The table we put together listed the surface energy and work function of 9 films with (001) faces that contain nitrogen, all calculated with PBE in Quantum ESPRESSO 7.5.

| crystal | crystal structure | film | surface energy (J/m²) | work function (eV) |
|---|---|---|---|---|
| YInN2(001) | I4_1/amd | 7.0 Å | 1.0 | 3.969 |
| HfTi2N3(001) | Immm | 18.5 Å | 2.6 | 3.246 |
| Ta4N5(001) | I4/m | 4.3 Å | 1.3 | 3.020 |
| ZrHfN2(001) | I4_1/amd | 4.6 Å | 1.5 | 2.758 |
| YIn2N3(001) | Immm | 10.0 Å | 1.9 | 4.893 |
| TiNbN2(001) | I4_1/amd | 8.7 Å | 1.2 | 2.920 |
| HfTi4N5(001) | Immm | 15.3 Å | 2.6 | 3.067 |
| ScBN2(001) | C2/m | 4.9 Å | 0.4 | 4.521 |
| Ti4NbN5(001) | Immm | 15.2 Å | 2.5 | 3.050 |

Ta4N5(001) had a work function of 3.020 eV and HfTi4N5(001) one of 3.067 eV, nearly equal, yet the surface energy of Ta4N5(001) was 1.3 J/m² and that of HfTi4N5(001) was 2.6 J/m². We looked for a link between work function and surface energy and, for these crystals, did not find a clear one.